## Table of crystals of space group P3m1 with their computed Poisson's ratio, maximum zone-centre phonon frequency without LO shift, mean nearest-neighbour distance and elastic constant C12

Each row is one of 6 crystals of space group P3m1, and the columns give the Poisson's ratio, maximum zone-centre phonon frequency without LO shift, mean nearest-neighbour distance and elastic constant C12. The numbers are calculated, using r2SCAN as implemented in the unnamed code.

```
crystal  Poisson's ratio  max. phonon at Γ, no LO shift (cm⁻¹)  mean nearest-neighbour distance (Å)  C12 (GPa)
V2WCN2              0.20                                 729.4                                2.097      207.4
Ta2WCN2             0.21                                 722.0                                2.198      228.8
Nb2WCN2             0.22                                 710.4                                2.197      231.0
TiAl2Pt             0.31                                 348.6                                2.685      103.0
GaIn3N4             0.31                                 670.0                                2.074      109.1
AgPt2Ru             0.36                                 214.2                                2.705      172.9
```

If you sort by maximum zone-centre phonon frequency without LO shift, the Poisson's ratio tends to drop as you go along. It is a tendency, not a strict rule. If you replace one element by the one below it in the same group, you might expect a steady trend in Poisson's ratio, but V2WCN2 0.20, Nb2WCN2 0.22, Ta2WCN2 0.21 shows none.